## Table of lattice parameter c and birefringence for crystals of space group I4_1/a

The table lists the lattice parameter c and birefringence of 13 crystals of space group I4_1/a, calculated with PBE in VASP.

| crystal | c (Å) | birefringence, extraordinary less ordinary index |
|---|---|---|
| RbIO4 | 13.45 | 0.02 |
| BaMoO4 | 13.00 | −0.01 |
| KIO4 | 12.97 | 0.03 |
| CaSeO4 | 11.89 | −0.03 |
| CaMoO4 | 11.57 | 0.00 |
| CaWO4 | 11.52 | 0.02 |
| YVO4 | 11.30 | −0.11 |
| NaAlH4 | 11.10 | 0.04 |
| LuVO4 | 11.04 | −0.12 |
| ScTaO4 | 10.60 | −0.12 |
| ZrHfO4 | 10.51 | −0.14 |
| HfTiO4 | 10.49 | −0.21 |
| Li4HN | 9.88 | −0.15 |

A larger lattice parameter c mostly goes with a higher birefringence in this table. Against this tendency, BaMoO4 has a larger lattice parameter c than NaAlH4 (13.00 Å against 11.10 Å) and still a lower birefringence (-0.01 against 0.04). For the 3 crystals that contain calcium, the birefringence averages 0.00. The other crystals average -0.08.